The volume per atom and density given here for 16 crystals that contain palladium are computed values. They come from PBE calculations carried out with the unnamed plane-wave code. The mean atomic mass is given for reference. It is obtained from the formula, not from the calculations.

```
crystal	structure	volume per atom (Å³)	mean atomic mass (u)	density (g/cm³)
PdB6	Pm-3	8.5	24.47	4.78
BePdP3	P4mm	18.5	41.67	3.75
NaPdC	P4/mmm	16.5	47.14	4.75
PdGe3F4	Pm-3m	16.0	50.04	5.21
Zr2PdSi4Ge	P4/mmm	16.6	59.23	5.93
BaPdF3	P6_3/mmc	17.6	60.15	5.66
PdWSi5	Cmmm	15.0	61.53	6.83
PdW2Si5	Cmmm	22.3	76.82	5.71
Nb2PdSe4	Pmma	20.2	86.87	7.13
Pd4B	Pmm2	14.7	87.30	9.88
TiPd3Ge	Pm-3m	20.5	87.95	7.13
PdBr	rock salt	20.7	93.16	7.47
Pd2Ge	antifluorite	16.9	95.16	9.35
Pd4Pt	P6/mmm	17.9	124.15	11.54
PdIr3B	P4/mmm	13.5	138.78	17.07
PdPt	R-3m	15.4	150.75	16.23
```

- Of all crystals listed, PdIr3B has the highest density (17.07 g/cm³). BePdP3 has the lowest density (3.75 g/cm³).
- Crystals with a higher density tend to have a higher mean atomic mass. The trend is not strict.
- Compare Pd4B with PdBr. The density is 9.88 g/cm³ for Pd4B and 7.47 g/cm³ for PdBr. The mean atomic mass, however, is 87.30 u for Pd4B and 93.16 u for PdBr, so that of Pd4B is lower.
- Despite heavier atoms, PdBr is less dense than Pd4B. The larger volume per atom of PdBr is the cause. It amounts to 20.7 Å³, against 14.7 Å³ for Pd4B, and density is mean atomic mass over volume per atom.

The volumes in this study come from PBE, which usually overestimates them slightly. The densities are therefore expected to be slightly too low.